A table of ionisation energy and electron affinity for films that contain magnesium

This table lists the ionisation energy and electron affinity of 13 films that contain magnesium. All values were calculated with PBEsol in SIESTA. All structures had already been relaxed with PBE. The calculations here used those structures.

```
crystal          crystal structure                     film  ionisation energy (eV)  electron affinity (eV)
MgBe2Pb2S5(100)               C2/m                   12.9 Å                     5.4                   4.630
MgGeP2(110)                  I-42d                    6.2 Å                     5.1                   4.600
SrMgS2(001)                      –  12 Å, Mg at the surface                     5.8                   4.062
Mg3CdO4(010)                  C2/m                    4.6 Å                     4.0                   3.910
MgZn4Te4Se(100)               Imm2                    6.5 Å                     5.3                   3.641
MgRuN2(11-20)                  R3m                    9.8 Å                     3.7                   3.595
MgZnO2(11-20)                 P3m1                    6.6 Å                     5.5                   3.348
Mg2SeS(11-20)                 P3m1                   10.3 Å                     6.1                   3.137
CaMgH4(100)                 P2_1/m                   11.5 Å                     5.5                   3.059
SrMg2N2(11-20)               P-3m1                    5.5 Å                     2.8                   2.747
MgScGaO4(11-20)                R3m                    8.3 Å                     5.7                   2.636
Mg2CdO3(10-10)               P-3m1                    5.4 Å                     2.5                   2.327
CsMgCl3(11-20)            P6_3/mmc                    7.5 Å                     6.6                   1.397
```

In this set, MgBe2Pb2S5(100) has the largest electron affinity: 4.630 eV. CsMgCl3(11-20) lies at the other end, with 1.397 eV. In this table, knowing the ionisation energy of a crystal tells you little about its electron affinity. The two are not clearly linked. Compare two groups. Group one: the 3 crystals that contain sulfur, with a mean electron affinity of 3.943 eV. Group two: the rest, with 3.126 eV. Take MgBe2Pb2S5(100) and CaMgH4(100). By ionisation energy they are almost twins, at 5.4 eV and 5.5 eV. By electron affinity they differ clearly, at 4.630 eV and 3.059 eV.